This table gives effective electron mass and band gap for 13 crystals that contain zirconium, all values calculated with GLLB-SC in GPAW. The crystal structures were relaxed beforehand with PBE.

```
crystal          structure  electron mass (mₑ)  band gap (eV)
ZrSi5N8                I-4                0.40            5.3
SrZrO3              I4/mcm                0.77            6.7
ZrSi7C8               P3m1                0.47            1.5
ZrSn3S8               R-3m                0.48            1.7
Zr3Ge3N8                C2                0.63            3.4
ZrO2                  Pnma                0.91            7.5
Zr3Si3N8                C2                0.79            3.4
SrZrO3                  Cm                1.08            6.8
BaZrO3              I4/mcm                0.60            6.1
BaZrO3    cubic perovskite                0.60            6.1
ZrHfO4                P2_1                1.68            6.7
ZrSiGeO6                P2                0.86            8.2
SrZrO3                Amm2                0.80            6.5
```

In most cases the effective electron mass is larger where the band gap is larger. BaZrO3 (I4/mcm) departs from this: its band gap is larger than that of Zr3Si3N8 (6.1 eV against 3.4 eV), yet its effective electron mass is smaller (0.60 mₑ against 0.79 mₑ).

The effective electron mass averages 0.91 mₑ among the 8 crystals that contain oxygen and 0.55 mₑ among the rest. The band gap of SrZrO3 (Cm) (6.8 eV) is close to that of ZrHfO4 (6.7 eV), while the effective electron mass is 1.08 mₑ and 1.68 mₑ respectively.